The table lists the Poisson's ratio, shear modulus and band gap of 6 crystals that contain selenium, calculated with PBEsol in Quantum ESPRESSO.

\begin{tabular}{lrrr}
\hline
crystal & Poisson's ratio & shear modulus (GPa) & band gap (eV) \\
\hline
Li8SeS3 (Pm-3m) & 0.188 & 31.71 & 2.9 \\
Li2Se (antifluorite) & 0.196 & 27.11 & 2.8 \\
Sc2SeN (P4/mmm) & 0.219 & 88.22 & 0.0 \\
ZnHgTeSe (R3m) & 0.347 & 16.48 & 0.0 \\
CaSe (P6\_3/mmc) & 0.371 & 11.39 & 2.3 \\
ZnSe (NiAs type) & 0.433 & 11.77 & 0.0 \\
\hline
\end{tabular}

Ranked by Poisson's ratio, the crystals largely fall in the reverse order in band gap, but the match is not exact. CaSe is an exception to this: its Poisson's ratio is higher than that of Sc2SeN (0.371 against 0.219), yet its band gap is larger (2.3 eV against 0.0 eV).